# Calculated minimum direct gap and effective electron mass of crystals of space group P-3m1

For 10 crystals of space group P-3m1 we calculated the minimum direct gap and effective electron mass with PBE in CP2K 2026.2. The values are set out in the following table. The crystal structures were relaxed beforehand with PBEsol. Mean atomic mass is included for reference. It is set by the formula and is not a calculated quantity. The calculations do not indicate which of these crystals can be made. Some have so far been described only on paper.

| crystal | minimum direct gap (eV) | electron mass (mₑ) | mean atomic mass (u) |
|---|---|---|---|
| Ce2TiO6 | 1.295 | 3.703 | 47 |
| Na3LiS4 | 1.306 | 0.601 | 26 |
| ScGaCu2O4 | 1.640 | 0.477 | 38 |
| Ce2SnO6 | 1.889 | 2.341 | 55 |
| AlGaCu2O4 | 2.228 | 0.547 | 36 |
| TiSiO4 | 3.299 | 1.224 | 23 |
| Ba3ZrHf2O9 | 3.685 | 0.463 | 67 |
| BaSnP2O8 | 3.698 | 0.592 | 37 |
| Sc2O3 | 3.924 | 0.921 | 28 |
| La2O3 | 3.954 | 0.938 | 65 |

The minimum direct gap shows no clear dependence on the effective electron mass in these results. Na3LiS4 and BaSnP2O8 have nearly the same effective electron mass (0.601 mₑ and 0.592 mₑ) but clearly different minimum direct gaps (1.306 eV and 3.698 eV). The effective electron mass ranges from 0.463 mₑ for Ba3ZrHf2O9 to 3.703 mₑ for Ce2TiO6.